Computed density of states near the Fermi level, mean nearest-neighbour distance and formation energy for crystals of space group P3m1 that contain silicon

The table below has 15 crystals of space group P3m1 that contain silicon in it. The columns are density of states near the Fermi level, mean nearest-neighbour distance and formation energy. None of it is measured. It all comes from PBEsol runs in GPAW 26.7.0.

```
crystal      DOS within 0.2 eV of the Fermi level (states/eV per atom)  mean nearest-neighbour distance (Å)  formation energy (eV/atom)
SiPbBi2                                                          0.276                                 2.95                      0.3485
SiPb3                                                            0.380                                 2.75                      0.4331
NiPd2Mo2Si4                                                      0.495                                 2.39                     -0.0807
NiRu2Mo2Si4                                                      0.665                                 2.39                     -0.0694
Ni3Si5Sb                                                         0.221                                 2.34                     -0.3346
Ni3Si5P                                                          0.314                                 2.33                     -0.3854
TiCoNiSi6                                                        0.254                                 2.32                     -0.4659
Co2Ni2SiGe                                                       0.758                                 2.32                     -0.3742
CoNiRuSi6                                                        0.351                                 2.32                     -0.4578
Si3Sn2C                                                          0.324                                 2.26                      0.6109
Si4SnC                                                           0.264                                 2.19                      0.4566
ZrSi2SnC2                                                        0.561                                 2.05                      0.2905
TaSi3SnC3                                                        0.501                                 2.00                      0.3974
TiMo2SiC4                                                        0.241                                 1.97                      0.1943
Ti2TaSiC4                                                        0.349                                 1.97                     -0.0610
```

Here's a pair worth a look. Mean nearest-neighbour distance: 2.00 Å for TaSi3SnC3, 1.97 Å for Ti2TaSiC4. Close. Formation energy: 0.3974 eV/atom and -0.0610 eV/atom. Not close. In this set of crystals, the mean nearest-neighbour distance and the formation energy don't show a clear connection.

We cannot tell from these calculations whether each crystal can actually be made. Some exist only on paper.